**Band gap, density and lattice parameter a for a set of crystals of space group P-3m1 that contain copper**

The table below gives the band gap, density and lattice parameter a of 8 crystals of space group P-3m1 that contain copper, calculated with LDA in CP2K. The mean atomic mass follows from the formula alone and was not calculated.

| crystal | mean atomic mass (u) | band gap (eV) | density (g/cm³) | a (Å) |
|---|---|---|---|---|
| NiCuSb2 | 91 | 0.0 | 8.6 | 4.031 |
| Ga3InCu4O8 | 44 | 0.5 | 6.4 | 3.030 |
| ZrCu2P2 | 56 | 0.0 | 6.3 | 3.750 |
| InCuI4 | 114 | 0.0 | 6.2 | 4.055 |
| AlInCu2O4 | 42 | 0.6 | 6.0 | 3.042 |
| ScGaCu2O4 | 38 | 1.1 | 5.5 | 3.061 |
| ScAlCu2O4 | 33 | 1.9 | 5.0 | 2.991 |
| Al2Cu | 39 | 0.0 | 4.7 | 2.815 |

There is a general tendency for the density to be higher where the mean atomic mass is higher. This does not hold for InCuI4 and Ga3InCu4O8. The mean atomic mass of InCuI4 is higher, at 114 u against 44 u, but its density is lower, at 6.2 g/cm³ against 6.4 g/cm³. One might expect InCuI4 to be denser than Ga3InCu4O8, since its atoms are heavier. They are, however, spread over more room (30.78 Å³ per atom against 11.38 Å³), and this accounts for its lower density. The 3 crystals that contain aluminium have a mean density of 5.2 g/cm³, the others one of 6.6 g/cm³. At 8.6 g/cm³, the density of NiCuSb2 is the highest in the table. That of Al2Cu, at 4.7 g/cm³, is the lowest.